## Table of defect formation energy and outward shift of the neighbours: point defects in crystals that contain aluminium

The table collects calculated defect formation energy and outward shift of the neighbours for 6 point defects in crystals that contain aluminium. The method was PET-OMat-S, and the program UPET.

| crystal | crystal structure | defect | defect formation energy (eV) | mean outward shift of neighbours (Å) |
|---|---|---|---|---|
| AlNiCu | P3m1 | Al-on-Ni antisite, cell of 27 atoms | -0.502 | 0.02 |
| Al2Cu | I4/mcm | Al-on-Cu antisite, cell of 24 atoms | 0.259 | 0.07 |
| Ga3AlAs4 | Amm2 | As-on-Ga antisite (site 1 of 2), cell of 32 atoms | 1.837 | 0.12 |
| AlGa5As6 | P3m1 | As-on-Ga antisite (site 5 of 5), cell of 36 atoms | 1.847 | 0.13 |
| AlSi2O6 | C222 | Al-on-Si antisite, cell of 36 atoms | 2.420 | 0.11 |
| Al2Au | antifluorite | Au vacancy, cell of 23 atoms | 2.706 | -0.11 |

There is no obvious connection here between defect formation energy and outward shift of the neighbours. Defect energies here refer to neutral defects, where atoms are exchanged with the pure elements.